Summary of computed energy above the bulk, density of states near the Fermi level and band gap for single layers that contain sulfur

We calculated the energy above the bulk, density of states near the Fermi level and band gap of 9 single layers that contain sulfur with r2SCAN+D3(BJ) as implemented in GPAW 26.7.0, and the values are collected in the table.

| crystal | energy above the bulk (J/m²) | DOS within 0.2 eV of the Fermi level (states/eV per atom) | band gap (eV) |
|---|---|---|---|
| TaMoSe2S2 | 0.449 | 0.465 | 0.00 |
| TaWMo2S8 | 0.474 | 0.234 | 0.00 |
| TaWS4 | 0.484 | 0.376 | 0.00 |
| GaIn2SeS3 | 0.287 | 0.422 | 0.00 |
| ReWMo2S8 | 0.439 | 0.291 | 0.00 |
| HfTaSe2S2 | 0.393 | 0.358 | 0.00 |
| VWS4 | 0.491 | 0.436 | 0.00 |
| NbWS4 | 0.464 | 0.402 | 0.00 |
| SnTeS | 0.313 | 0.283 | 0.00 |

In this set of crystals, the density of states near the Fermi level varied without any apparent dependence on the energy above the bulk. A mean energy above the bulk of 0.470 J/m² was found for the 5 crystals that contain tungsten, against 0.360 J/m² for the others. Of the crystals in the table, VWS4 had the highest energy above the bulk (0.491 J/m²) and GaIn2SeS3 the lowest energy above the bulk (0.287 J/m²).